# Table of density, volume per atom and formation energy for crystals of three elements

Below are the calculated density, volume per atom and formation energy of 10 crystals of three elements. All values come from SCAN calculations in VASP.

```json
[
  {"crystal": "TaNbCo6", "structure": "P-6m2", "density (g/cm³)": 11.300, "volume per atom (Å³)": 11.53, "formation energy (eV/atom)": -0.0919},
  {"crystal": "Pd6Si2Ge", "structure": "P-6", "density (g/cm³)": 9.960, "volume per atom (Å³)": 14.21, "formation energy (eV/atom)": -0.7279},
  {"crystal": "HfWO5", "structure": "Pm", "density (g/cm³)": 8.299, "volume per atom (Å³)": 12.64, "formation energy (eV/atom)": -2.8247},
  {"crystal": "Mo3P2C", "structure": "R32", "density (g/cm³)": 7.707, "volume per atom (Å³)": 12.99, "formation energy (eV/atom)": -0.3001},
  {"crystal": "TaNbTe8", "structure": "P422", "density (g/cm³)": 7.238, "volume per atom (Å³)": 29.70, "formation energy (eV/atom)": -0.2933},
  {"crystal": "AlIn3N4", "structure": "P3m1", "density (g/cm³)": 6.242, "volume per atom (Å³)": 14.21, "formation energy (eV/atom)": -0.4015},
  {"crystal": "Cs3RbBr4", "structure": "Im-3m", "density (g/cm³)": 4.296, "volume per atom (Å³)": 38.84, "formation energy (eV/atom)": -2.0949},
  {"crystal": "Si2GeC", "structure": "I2_12_12_1", "density (g/cm³)": 3.811, "volume per atom (Å³)": 15.34, "formation energy (eV/atom)": 0.2398},
  {"crystal": "Rb2ZrCl6", "structure": "Fm-3m", "density (g/cm³)": 3.020, "volume per atom (Å³)": 29.01, "formation energy (eV/atom)": -2.2829},
  {"crystal": "KScF4", "structure": "I-4m2", "density (g/cm³)": 2.785, "volume per atom (Å³)": 15.91, "formation energy (eV/atom)": -3.7171}
]
```

As a tendency, the volume per atom is smaller for the crystals with a higher density. TaNbTe8 and Si2GeC run against this tendency. The density is 7.238 g/cm³ for TaNbTe8 and 3.811 g/cm³ for Si2GeC, but the volume per atom of TaNbTe8, 29.70 Å³, is larger than that of Si2GeC, 15.34 Å³.

Density is mean atomic mass over volume per atom, so the heavier atoms of TaNbTe8 (129 u, against 35 u for Si2GeC) make it the denser crystal even though each atom takes up more room. Cs3RbBr4 is also an exception: its density is higher than that of KScF4 (4.296 g/cm³ against 2.785 g/cm³), yet its volume per atom is larger (38.84 Å³ against 15.91 Å³). Despite a larger volume per atom, Cs3RbBr4 is denser than KScF4. The reason is the heavier average atom in Cs3RbBr4: 100 u, against 27 u. The highest density belongs to TaNbCo6 (11.300 g/cm³). The lowest belongs to KScF4 (2.785 g/cm³).